### Calculated change in volume per atom, density of states near the Fermi level and distance to the site's neighbours of point defects in crystals that contain selenium

The following table holds calculated change in volume per atom, density of states near the Fermi level and distance to the site's neighbours for 11 point defects in crystals that contain selenium. The calculations used optB88-vdW and were run in CP2K 2026.2.

| crystal | crystal structure | defect | change in volume (%) | DOS within 0.4 eV of the Fermi level (states/eV per atom) | mean distance to neighbours (Å) |
|---|---|---|---|---|---|
| HfPtTeSe3 | Pm | 8.33% I | 2.439 | 0.3 | 2.904 |
| NbSe2 | CdI2 type | 25% Bi | 10.056 | 0.4 | 2.855 |
| HfTiSe4 | P-3m1 | 6.25% Cl | -1.008 | 0.4 | 2.659 |
| HfTaSe4 | P-3m1 | As-doped, cell of 24 atoms | -0.873 | 0.4 | 2.648 |
| W3MoTe4Se4 | Pm | 25% Br | -2.903 | 0.3 | 2.644 |
| NbSn2Se3S3 | P3m1 | As-doped, cell of 36 atoms | -0.158 | 0.3 | 2.611 |
| Hf2TeSeS2 | Pm | Ta-doped, cell of 24 atoms | -1.460 | 0.4 | 2.544 |
| TiMoSe4 | P-6m2 | V-doped, cell of 24 atoms | -0.364 | 0.5 | 2.531 |
| PdTeSe | P3m1 | S-doped, cell of 27 atoms | -0.709 | 0.5 | 2.512 |
| TaNbTe2SeS | P3m1 | P-doped, cell of 36 atoms | 0.385 | 0.7 | 2.472 |
| NbWSe4 | P-6m2 | 6.25% P | -0.625 | 0.5 | 2.429 |

No crystal here exceeds NbSe2 with 25% Bi in change in volume per atom, and none falls below W3MoTe4Se4 with 25% Br. Knowing the distance to the site's neighbours of a crystal here says little about its change in volume per atom. A mean change in volume per atom of 2.414 % is found for the 4 crystals that contain niobium, compared with -0.697 % for the rest.